### Results for crystals that contain molybdenum: elastic constant C13, density and transverse speed of sound

This table covers 7 crystals that contain molybdenum. For each of them it gives the elastic constant C13, density and transverse speed of sound. The values come from PBEsol calculations run in the unnamed plane-wave code.

| crystal | C13 (GPa) | density (g/cm³) | transverse speed of sound (km/s) |
|---|---|---|---|
| Ti3Mo3C2N4 (P-3m1) | 203.20 | 7.1 | 4.75 |
| Mo2AlC (P-6m2) | 124.71 | 7.4 | 4.16 |
| Al3Ru4Mo (I4/mmm) | 164.72 | 8.9 | 3.65 |
| TiNb2Mo3 (P4/mmm) | 155.96 | 9.0 | 2.39 |
| Nb2Fe3Mo (R-3m) | 186.80 | 9.3 | 3.35 |
| TiTaMo2 (P4mm) | 141.86 | 10.9 | 2.69 |
| W2MoN3 (P-6m2) | 251.33 | 14.0 | 3.46 |

- Sorted by density, the table starts with Ti3Mo3C2N4 at 7.1 g/cm³. It ends with W2MoN3 at 14.0 g/cm³.
- Crystals with a higher transverse speed of sound mostly have a lower density.
- W2MoN3 and TiNb2Mo3 go against this tendency. W2MoN3 has the higher transverse speed of sound, 3.46 km/s against 2.39 km/s. Yet its density is higher, 14.0 g/cm³ against 9.0 g/cm³.